Crystals that contain lead compared by minimum direct gaps

For 16 crystals that contain lead, the minimum direct gaps were computed with LDA, using Quantum ESPRESSO 7.5. The results are given in the table. We took the structures as relaxed with PBEsol and did not relax them again. The mean atomic mass in the table is not a result of the calculations. It follows directly from the formula.

| crystal | mean atomic mass (u) | minimum direct gap (eV) |
|---|---|---|
| Pb3Te2Se (P-3m1) | 159 | 0.5 |
| Pb5Te4S (C2/m) | 158 | 0.5 |
| Pb3TeSeS (I4mm) | 143 | 0.4 |
| PbS (rock salt) | 120 | 0.2 |
| Li2SnPbTe4 (I-4) | 106 | 0.8 |
| SiPb6O8 (P6_3mc) | 93 | 2.3 |
| PbF2 (fluorite) | 82 | 4.4 |
| Zn3HgPbS5 (R3m) | 76 | 0.9 |
| Ba3Ta2PbO9 (P-3m1) | 75 | 2.5 |
| HfTiPb2O6 (Pmm2) | 74 | 2.3 |
| ZrSnPb2O6 (Pmm2) | 72 | 2.3 |
| ZrSnPb2O6 (I4/m) | 72 | 2.4 |
| BaZrHfPbO6 (Pmm2) | 71 | 3.7 |
| Sr3Hf2PbO9 (P-3m1) | 65 | 3.4 |
| SrPbF4 (P4/mmm) | 62 | 4.7 |
| SrZr2PbO6 (Pmm2) | 57 | 3.4 |

- The minimum direct gap ranges from 0.2 eV for PbS to 4.7 eV for SrPbF4.
- The mean atomic mass and the minimum direct gap tend to move in opposite directions here: a higher mean atomic mass usually comes with a smaller minimum direct gap.
- The trend does not hold for PbF2 and ZrSnPb2O6 (Pmm2). The mean atomic mass is 82 u for PbF2 and 72 u for ZrSnPb2O6 (Pmm2), while the minimum direct gap is 4.4 eV and 2.3 eV respectively, so the minimum direct gap of PbF2 is larger.
- Averaged over the 4 crystals that contain sulfur, the minimum direct gap is 0.5 eV. For the remaining crystals the mean is 2.7 eV.